Calculated ionisation energy, electron affinity and minimum direct gap for films that contain oxygen

Below, the ionisation energy, electron affinity and minimum direct gap of 10 films that contain oxygen are shown. These values were obtained from rVV10 calculations in VASP. Before these calculations, the structures had been relaxed with PBEsol.

| crystal | crystal structure | film | ionisation energy (eV) | electron affinity (eV) | minimum direct gap (eV) |
|---|---|---|---|---|---|
| TaPO5(100) | – | 10 Å, O at the surface | 7.62 | 5.13 | 2.7 |
| SiO2(110) | rutile | 14.8 Å | 8.00 | 4.21 | 3.8 |
| Ga2O3(0001) | R-3c | 4.5 Å | 6.31 | 4.06 | 2.3 |
| LiTaO3(11-20) | R3c | 7.7 Å | 7.14 | 4.04 | 3.1 |
| Li9AgO5(311) | – | 14 Å, Ag at the surface | 4.97 | 3.96 | 1.1 |
| YNbO4(001) | P2/c | 10.5 Å | 7.34 | 3.73 | 3.7 |
| HfO2(100) | Pca2_1 | 5.2 Å | 7.54 | 3.58 | 4.0 |
| Mg2CdO3(010) | Immm | 4.4 Å | 5.23 | 3.56 | 1.7 |
| Li2O(311) | – | 14 Å, Li at the surface | 4.39 | 1.87 | 2.7 |
| Ba2HfO4(001) | I4/mmm | 20.0 Å | 3.98 | 1.42 | 2.7 |

In most cases, a larger electron affinity goes with a higher ionisation energy. Exceptions may occur. Ga2O3(0001) is an exception. Its electron affinity is larger than that of HfO2(100) (4.06 eV against 3.58 eV). Yet its ionisation energy, 6.31 eV, is lower than that of HfO2(100), 7.54 eV. Compare HfO2(100) and Mg2CdO3(010). Their electron affinity is close (3.58 eV, 3.56 eV). Their ionisation energy clearly differs (7.54 eV, 5.23 eV).